**Computed values of density and mean nearest-neighbour distance for crystals of space group P-6m2 that contain nitrogen**

The table below lists the density and mean nearest-neighbour distance of 7 crystals of space group P-6m2 that contain nitrogen, as calculated with PBE in VASP. The mean atomic mass is not a result of the calculations but follows directly from the chemical formula.

<table>
<tr><th>crystal</th><th>mean atomic mass (u)</th><th>density (g/cm³)</th><th>mean nearest-neighbour distance (Å)</th></tr>
<tr><td>La2HfTe2N2</td><td>105.65</td><td>7.5</td><td>2.5841</td></tr>
<tr><td>La2HfSe2N2</td><td>91.75</td><td>7.1</td><td>2.5338</td></tr>
<tr><td>Ta2NbN3</td><td>82.80</td><td>12.6</td><td>2.2342</td></tr>
<tr><td>La2HfS2N2</td><td>78.35</td><td>6.4</td><td>2.4975</td></tr>
<tr><td>HfMo2N3</td><td>68.74</td><td>10.7</td><td>2.2144</td></tr>
<tr><td>TiTaNbN3</td><td>60.62</td><td>9.7</td><td>2.1791</td></tr>
<tr><td>CrFeCN</td><td>33.46</td><td>5.7</td><td>1.9224</td></tr>
</table>

The mean nearest-neighbour distance and the mean atomic mass are seen to rise together in most cases, so that crystals with a larger mean nearest-neighbour distance tend to show a higher mean atomic mass. Exceptions do occur. For La2HfS2N2, a mean nearest-neighbour distance of 2.4975 Å is found together with a mean atomic mass of 78.35 u, and for Ta2NbN3, a mean nearest-neighbour distance of 2.2342 Å together with a mean atomic mass of 82.80 u. Thus La2HfS2N2 has the larger mean nearest-neighbour distance, but its mean atomic mass is lower. The largest mean nearest-neighbour distance in the table is found for La2HfTe2N2, at 2.5841 Å, and the smallest mean nearest-neighbour distance for CrFeCN, at 1.9224 Å.